Worked example: formation energy, lattice parameter a and maximum zone-centre phonon frequency without LO shift of crystals of the CsCl type

The table below lists the calculated formation energy, lattice parameter a and maximum zone-centre phonon frequency without LO shift of 20 crystals of the CsCl type, obtained with SevenNet-l3i5 in SevenNet. Unlike the other columns, the mean atomic mass comes from the chemical formula, not from the calculations.

| crystal | formation energy (eV/atom) | mean atomic mass (u) | a (Å) | max. phonon at Γ, no LO shift (cm⁻¹) |
|---|---|---|---|---|
| LuY | 0.072 | 132 | 3.9646 | 103.00 |
| ZrHf | 0.087 | 135 | 3.5647 | 108.48 |
| TaMo | −0.238 | 138 | 3.2348 | 157.77 |
| ZnAu | −0.217 | 131 | 3.1928 | 125.17 |
| MgPd | −0.729 | 65 | 3.1894 | 198.90 |
| TiPt | −0.849 | 121 | 3.1797 | 50.93 |
| WMo | −0.039 | 140 | 3.1772 | 108.79 |
| MnPd | −0.218 | 81 | 3.1275 | 132.13 |
| MnPt | −0.386 | 125 | 3.1274 | 191.63 |
| AlPt | −0.953 | 111 | 3.0908 | 194.88 |
| FePt | −0.172 | 125 | 3.0642 | 208.46 |
| NiMo | 0.169 | 77 | 3.0009 | 166.19 |
| MnZn | 0.030 | 60 | 3.0006 | 233.01 |
| NiPd | 0.067 | 83 | 2.9957 | 223.57 |
| TiCo | −0.437 | 53 | 2.9775 | 117.48 |
| CuIr | 0.291 | 128 | 2.9756 | 199.62 |
| AlNi | −0.679 | 43 | 2.8863 | 275.06 |
| AlFe | −0.374 | 41 | 2.8708 | 337.95 |
| FeCo | −0.041 | 57 | 2.8424 | 175.31 |
| FeNi | −0.051 | 57 | 2.8257 | 253.36 |

Lattice parameter a and maximum zone-centre phonon frequency without LO shift tend to move in opposite directions here, a larger lattice parameter a mostly coming with a lower maximum zone-centre phonon frequency without LO shift. MgPd runs against this trend. Its lattice parameter a is larger than that of TiCo (3.1894 Å against 2.9775 Å), yet its maximum zone-centre phonon frequency without LO shift is higher (198.90 cm⁻¹ against 117.48 cm⁻¹). Turning to MnZn and FeCo, we meet another exception. The lattice parameter a is larger for MnZn (3.0006 Å) than for FeCo (2.8424 Å), yet the maximum zone-centre phonon frequency without LO shift of MnZn is higher, at 233.01 cm⁻¹ compared with 175.31 cm⁻¹ for FeCo. The maximum zone-centre phonon frequency without LO shift ranges from 50.93 cm⁻¹ for TiPt up to 337.95 cm⁻¹ for AlFe. Averaged over the 3 crystals that contain aluminium, the maximum zone-centre phonon frequency without LO shift comes to 269.30 cm⁻¹, compared with 161.99 cm⁻¹ for the rest. Both AlFe and FeCo have close values of lattice parameter a (2.8708 Å and 2.8424 Å), yet AlFe has a maximum zone-centre phonon frequency without LO shift of 337.95 cm⁻¹ and FeCo one of 175.31 cm⁻¹.